The following table gives the calculated formation energy and effective hole mass of 16 crystals of space group Amm2. The calculations were carried out with PBEsol in VASP.

```
crystal,formation energy (eV/atom),hole mass (mₑ)
Mg4GaInAg2S8,-0.9438,0.713
AlGa2In3N6,-0.1031,0.508
Zn3HgTe4,-0.3224,0.110
Cs2Y2Hg2Se5S,-1.2738,0.439
BaTi2SnO6,-2.7928,0.999
SrTaPbBiO6,-2.0960,0.649
Zn3CdTe4,-0.3809,0.174
Ba2SrTi3O9,-3.2666,1.144
Ba3SrTi2O8,-3.1370,1.353
TaPb2AsO6,-1.7651,0.345
Zr2HfSnO8,-3.0833,1.512
TaSn2BiO6,-1.7393,0.662
BaNa3Sr2P3,-0.7999,0.302
Al3BAs4,-0.1747,0.185
YSc2In2N5,-1.0900,0.327
Ta2NbTl3B2O12,-2.3436,1.078
```

- As a rule, though not without exceptions, the crystals with the larger effective hole masses are those with the lower formation energies.
- The tendency does not hold for Mg4GaInAg2S8 and TaPb2AsO6. Here Mg4GaInAg2S8 has the larger effective hole mass (0.713 mₑ, against 0.345 mₑ for TaPb2AsO6), but its formation energy, -0.9438 eV/atom, is higher than the -1.7651 eV/atom found for TaPb2AsO6.
- AlGa2In3N6 and BaNa3Sr2P3 constitute a further case in which the tendency is not obeyed. Despite the larger effective hole mass of AlGa2In3N6 (0.508 mₑ, as against 0.302 mₑ), the formation energy calculated for AlGa2In3N6, -0.1031 eV/atom, is higher than the -0.7999 eV/atom of BaNa3Sr2P3.
- Among the crystals listed, AlGa2In3N6 has the highest formation energy, at -0.1031 eV/atom, whereas the lowest formation energy, -3.2666 eV/atom, belongs to Ba2SrTi3O9.
- Of the crystals listed, 8 contain oxygen. Their mean formation energy is -2.5280 eV/atom, against -0.6361 eV/atom for the others.